The following table gathers calculated maximum atomic spin moment and formation energy for 14 crystals that contain cerium. The calculations were performed in VASP 6.6.1 at the PBEsol level. Unlike the other columns, the mean atomic mass is fixed by the formula alone and was not calculated.

\begin{tabular}{lrrrr}
\hline
crystal & structure & max. spin moment of an atom (μB) & mean atomic mass (u) & formation energy (eV/atom) \\
\hline
CeB3C3 & R3m & 0.10 & 29.80 & -0.0919 \\
SrCeH6 & R-3m & 0.15 & 29.22 & -0.5005 \\
CeGa3Pt & I-4m2 & 0.42 & 108.87 & -0.6848 \\
CeZn5 & P6/mmm & 0.55 & 77.84 & -0.2341 \\
Ce3In & Cu3Au type & 0.58 & 133.80 & -0.1514 \\
LaCeCu2Sn2 & P-6m2 & 0.59 & 107.26 & -0.5261 \\
Ce2TeS & P4/mmm & 0.68 & 109.97 & -1.5334 \\
CaCeSbO & P4/nmm & 0.76 & 79.49 & -1.7922 \\
CePtBi & half-Heusler & 0.81 & 181.39 & -0.8680 \\
CePdAs & P6\_3/mmc & 0.81 & 107.15 & -1.0878 \\
CeScO3 & P3m1 & 0.83 & 46.61 & -3.3788 \\
LaCeO3 & P3m1 & 0.84 & 65.41 & -3.4156 \\
Rb3CeF6 & Fm-3m & 0.91 & 51.05 & -3.1486 \\
Ce2AsICl2 & P4mm & 0.96 & 92.16 & -1.5841 \\
\hline
\end{tabular}

Taken as a whole, the table shows the formation energy decreasing as the maximum atomic spin moment increases, albeit not in every case. Compare Ce2AsICl2 with CeScO3. With 0.96 μB against 0.83 μB, Ce2AsICl2 has a larger maximum atomic spin moment, yet its formation energy of −1.5841 eV/atom is higher than the −3.3788 eV/atom of CeScO3.